We ran WC calculations in SIESTA on 12 crystals that contain carbon, and what you see in the table are the resulting minimum direct gaps. Before these calculations, the crystal structures had already been relaxed with PBE. The mean atomic mass is set by the formula alone, and the calculations don't enter into it.

```
crystal     structure  minimum direct gap (eV)  mean atomic mass (u)
Na2CO3       P6_3/mmc                      3.2                    18
SiC       zinc blende                      4.5                    20
SiC          wurtzite                      3.8                    20
TiSi4C5           R3m                      1.4                    22
KCaCO3F         P-6m2                      4.5                    23
MgCdC2O6          R-3                      4.2                    26
CaCdC2O6          R-3                      4.0                    27
Si4PbC5           R3m                      1.1                    38
HfSiC2            R3m                      1.2                    58
SnC       zinc blende                      0.8                    65
CsY2AsC          P4mm                      0.4                    80
HfSnC2           P3m1                      1.1                    80
```

If you sort by mean atomic mass, the minimum direct gap mostly goes down, so a higher mean atomic mass tends to come with a smaller minimum direct gap. Against the trend, KCaCO3F has a higher mean atomic mass than Na2CO3, 23 u against 18 u, and a minimum direct gap that is larger, 4.5 eV against 3.2 eV. Averaged over the 4 crystals that contain oxygen, the minimum direct gap is 4.0 eV, while the others come to 1.8 eV. These calculations do not settle whether the crystals can be made. Some of them have only ever existed on paper.